# Calculated Poisson's ratio, transverse speed of sound, formation energy and longitudinal speed of sound of crystals of space group I4/mmm that contain silicon

Calculated values of the Poisson's ratio, transverse speed of sound, formation energy and longitudinal speed of sound are presented for 9 crystals of space group I4/mmm that contain silicon. The calculations were carried out with the unnamed code at the PBEsol level.

```
crystal   Poisson's ratio  transverse speed of sound (km/s)  formation energy (eV/atom)  longitudinal speed of sound (km/s)
FeSiGe              0.228                              4.05                      -0.304                                 6.8
ThCo2Si2            0.283                              3.07                      -0.856                                 5.6
HfRu2Si2            0.325                              2.95                      -0.760                                 5.8
WSi2                0.165                              4.49                      -0.450                                 7.1
ThNi2Si2            0.290                              3.04                      -0.910                                 5.6
MoSi2               0.163                              5.48                      -0.605                                 8.6
Nb2Si2C3            0.293                              4.21                       0.347                                 7.8
ThFe2Si2            0.266                              3.27                      -0.779                                 5.8
CrSi2               0.164                              5.94                      -0.481                                 9.4
```

In broad terms, the longitudinal speed of sound tends to be higher where the transverse speed of sound is higher. ThCo2Si2 and HfRu2Si2 run counter to this tendency. The transverse speed of sound of ThCo2Si2 (3.07 km/s) exceeds that of HfRu2Si2 (2.95 km/s), whereas the longitudinal speed of sound of ThCo2Si2 (5.6 km/s) is lower than that of HfRu2Si2 (5.8 km/s).

For CrSi2 5.94 km/s, MoSi2 5.48 km/s, WSi2 4.49 km/s, where one element moves down its group while the rest of the composition is unchanged, each step lowers the transverse speed of sound. Values of the transverse speed of sound range from 2.95 km/s for HfRu2Si2 to 5.94 km/s for CrSi2.